The table lists the band gap, effective electron mass and effective hole mass of 12 crystals that contain aluminium, which I calculated with mBJ in VASP. All structures come from an earlier relaxation with r2SCAN.

| crystal | band gap (eV) | electron mass (mₑ) | hole mass (mₑ) |
|---|---|---|---|
| Al2GaB2As5 (Imm2) | 1.02 | 0.373 | 0.3 |
| YScAlN3 (P3m1) | 1.26 | 0.388 | 0.5 |
| AlIn3As2P2 (Cmm2) | 1.50 | 0.120 | 0.3 |
| AlGa4In3N8 (Pm) | 1.87 | 0.204 | 0.6 |
| Al6As5P (Pm) | 2.09 | 0.350 | 0.3 |
| Al4As3P (R3m) | 2.12 | 0.359 | 0.4 |
| Sc2AlGa2N5 (C2/m) | 2.19 | 0.612 | 0.7 |
| LaSc3Al4O12 (Im-3m) | 2.43 | 0.976 | 0.8 |
| Ta3NbAl4O16 (Immm) | 2.85 | 1.420 | 1.9 |
| BaHfAl2O6 (P4/mmm) | 3.35 | 0.687 | 2.5 |
| ScAl3B4N8 (Pm) | 3.46 | 1.467 | 1.8 |
| KAlSiO4 (P6_3) | 7.58 | 0.557 | 2.5 |

The largest effective electron mass I found is that of ScAl3B4N8 (1.467 mₑ). The smallest effective electron mass is that of AlIn3As2P2 (0.120 mₑ). In general, where the effective electron mass is larger, the effective hole mass tends to be larger too.

An exception to this tendency: Al2GaB2As5 has an effective electron mass of 0.373 mₑ, above the 0.204 mₑ of AlGa4In3N8, but its effective hole mass (0.3 mₑ) is smaller than that of AlGa4In3N8 (0.6 mₑ). The 4 crystals that contain arsenic have a mean effective electron mass of 0.300 mₑ, the others one of 0.789 mₑ.